Crystals of space group R3m: calculated band gap and elastic constant C11

We report the band gap and elastic constant C11 of 10 crystals of space group R3m. Every value results from a calculation with PBEsol in VASP.

```
crystal,band gap (eV),C11 (GPa)
AlGa4AsP4,1.210,158
Al7Sb2As2P3,0.240,127
MgZn2BeS4,2.649,121
MgZn3Se2S2,1.531,108
Ga2In2SbAs3,0.000,100
MgPbTeSe,0.428,84
GaInBiAs,0.000,81
In5Sb3As2,0.000,78
GeSn3S4,0.000,74
CdHgTeSe,0.000,70
```

The elastic constant C11 and the band gap follow a common trend: where the elastic constant C11 is higher, the band gap is usually larger too. Compared with MgZn2BeS4, AlGa4AsP4 has a higher elastic constant C11 (158 GPa against 121 GPa), yet a smaller band gap (1.210 eV against 2.649 eV), contrary to the trend. For the 3 entries that contain magnesium, the average band gap comes to 1.536 eV, while the remaining entries average 0.207 eV.